## Table of mean nearest-neighbour distance and surface energy for films with (100) faces that contain silicon

For 17 films with (100) faces that contain silicon, the mean nearest-neighbour distance and surface energy were calculated with SevenNet-l3i5 using SevenNet 0.13.0 and are given below.

```
crystal,crystal structure,film,mean nearest-neighbour distance (Å),surface energy (J/m²)
CoNiSiGe(100),P2_1,9.2 Å,2.30,1.0
Cu2SiTe3(100),Imm2,6.3 Å,2.51,0.2
YMnSi(100),P4/nmm,3.9 Å,2.60,1.7
CrWSi4(100),C2/m,15.3 Å,2.53,1.5
NbWSi4(100),C2/m,16.1 Å,2.63,1.6
Ag2SiSe3(100),Cmc2_1,12.0 Å,2.39,0.1
HfCoNiSi2(100),I-4m2,3.7 Å,2.32,1.9
ThCoSi3(100),I4mm,8.3 Å,2.42,1.2
NbWSi2Ge2(100),C2/m,8.1 Å,2.64,1.0
PdPtSiGe(100),Pmn2_1,5.4 Å,2.45,1.1
CoRuSiGe(100),P2_1,4.6 Å,2.42,1.4
Co2NiSi6(100),I4/mmm,3.8 Å,2.25,1.6
HfSi(100),Pnma,10.2 Å,2.58,2.2
Pd2SiGe(100),Pmn2_1,5.1 Å,2.47,1.0
HfTiSi3Ge(100),C2,8.6 Å,2.62,1.5
YRu2Si2(100),I4/mmm,4.1 Å,2.45,2.2
NiSi2(100),I4/mcm,11.0 Å,2.36,1.0
```

Values of mean nearest-neighbour distance extend from 2.25 Å, calculated for Co2NiSi6(100), up to 2.64 Å, calculated for NbWSi2Ge2(100). No consistent connection is found here between mean nearest-neighbour distance and surface energy.